Listed below are 19 crystals of four elements together with their effective electron mass and formation energy. All values were calculated with r2SCAN using the unnamed code.

```
crystal             electron mass (mₑ)  formation energy (eV/atom)
Li6Si2SnF18 (P3)                  1.56                     -3.2399
BaHfAl2O6 (R32)                   0.60                     -3.1380
ScVB2O6 (R-3)                     5.20                     -2.9525
Zr4TiSn3O16 (Pmm2)                0.77                     -2.9362
La2ZrPbO6 (R32)                   1.77                     -2.8682
K2TaNbO6 (Cm)                     0.62                     -2.8507
ScInB2O6 (R-3)                    0.68                     -2.7862
Li3AlGa2O6 (Cm)                   0.37                     -2.2348
NaLi3C2O6 (P-3m1)                 0.80                     -1.8419
K2BiSbO4 (C2)                     0.61                     -1.5739
Na2BiSbO4 (C2)                    0.40                     -1.5484
Cs2BiSbO4 (C2)                    0.96                     -1.5451
Sc2AlGaN4 (I-4)                   1.77                     -1.4215
LiScRhSb (F-43m)                  0.48                     -0.9480
ZnBeTeSe (Ima2)                   0.23                     -0.6455
ZnBeTeSe (I-4m2)                  0.20                     -0.6415
Zn2GaPN4 (I-4)                    0.29                     -0.5941
Zn2Sn2SbP3 (C2)                   0.07                     -0.1989
Zn2Si2SbAs3 (C2)                  0.13                     -0.1970
```

Of all crystals in the table, Zn2Sn2SbP3 has the smallest effective electron mass (0.07 mₑ) and ScVB2O6 the largest (5.20 mₑ). Crystals with a larger effective electron mass tend to have a lower formation energy.

Sc2AlGaN4 and BaHfAl2O6 go against this. Although the effective electron mass of Sc2AlGaN4 (1.77 mₑ) is larger than that of BaHfAl2O6 (0.60 mₑ), a higher formation energy is obtained for Sc2AlGaN4: -1.4215 eV/atom against -3.1380 eV/atom. For K2TaNbO6 and K2BiSbO4, almost equal values of effective electron mass are found, 0.62 mₑ and 0.61 mₑ, while the formation energy differs clearly: -2.8507 eV/atom against -1.5739 eV/atom.

Not all of these crystals are necessarily possible to make. Calculations of this kind cannot show this, and some of the crystals exist only on paper.